The band gaps of 10 crystals that contain bismuth appear in the table that follows. They come from calculations with PBE0, carried out in VASP. The crystal structures had been relaxed beforehand with PBE+D3(BJ). Unlike the other columns, the mean atomic mass needs no calculation beyond the formula itself.

```
crystal        structure  mean atomic mass (u)  band gap (eV)
BiSbTe3              R3m                142.71          0.958
Bi3Sb3Te6Se2S         Cm                129.85          0.908
BiSb3Te5Se           R3m                129.12          0.737
Bi4Se5S               Pm                126.28          1.381
BiSb3Te4S2            Cm                114.88          0.761
Bi4SeS5               Pm                107.52          1.627
InBi3Se3S3           R3m                107.49          1.569
BiSbS2Br2         Pmn2_1                 92.44          3.075
BiF5                I4/m                 50.66          4.573
BiAsF10             P4/m                 39.49          4.902
```

As a general tendency, where the mean atomic mass is higher, the band gap is smaller. Compare BiSbTe3 with BiSb3Te5Se. The mean atomic mass of BiSbTe3 is higher (142.71 u against 129.12 u), while its band gap is larger (0.958 eV against 0.737 eV). Taking the 4 crystals that contain tellurium on their own, we find a mean band gap of 0.841 eV. For the remainder the mean is 2.855 eV.